**Table of effective hole mass, band gap and effective electron mass for crystals that contain aluminium**

For 13 crystals that contain aluminium, the effective hole mass, band gap and effective electron mass were calculated with SCAN, using VASP, and are collected in the following table. Structural relaxation had been carried out beforehand with PBEsol. The mean atomic mass in the table was not calculated but follows from the formula of each crystal.

| crystal | structure | hole mass (mₑ) | band gap (eV) | mean atomic mass (u) | electron mass (mₑ) |
|---|---|---|---|---|---|
| Al2Ga2InSb5 | Imm2 | 0.078 | 0.425 | 92 | 0.04 |
| AlGaIn2S6 | P-6m2 | 1.095 | 0.801 | 52 | 0.15 |
| Al2SbAs | P3m1 | 0.269 | 0.750 | 63 | 0.16 |
| Al3InN4 | Pm | 0.754 | 2.559 | 31 | 0.26 |
| Al2GaN3 | P3m1 | 0.717 | 3.372 | 28 | 0.30 |
| Al2GaBN4 | P3m1 | 0.754 | 3.936 | 24 | 0.31 |
| AlGaO3 | R3c | 1.512 | 4.638 | 29 | 0.35 |
| Al2Ga3As2P3 | R3m | 0.247 | 1.489 | 51 | 0.36 |
| ScAlN2 | R-3m | 0.461 | 0.877 | 25 | 0.38 |
| Al5Sb4P | Imm2 | 0.295 | 0.942 | 65 | 0.40 |
| Sc2AlInO6 | R3 | 1.775 | 4.159 | 33 | 0.49 |
| AlBPN | Pmc2_1 | 0.380 | 0.981 | 21 | 0.53 |
| AlBN2 | Pmc2_1 | 0.887 | 4.557 | 16 | 0.68 |

A tendency can be seen for the effective hole mass to be larger where the band gap is larger. This does not hold for Al2GaN3 and AlGaIn2S6. The band gap of Al2GaN3 is larger (3.372 eV against 0.801 eV), but its effective hole mass is smaller, at 0.717 mₑ against 1.095 mₑ. The largest effective hole mass in the table is found for Sc2AlInO6 (1.775 mₑ), and the smallest for Al2Ga2InSb5 (0.078 mₑ).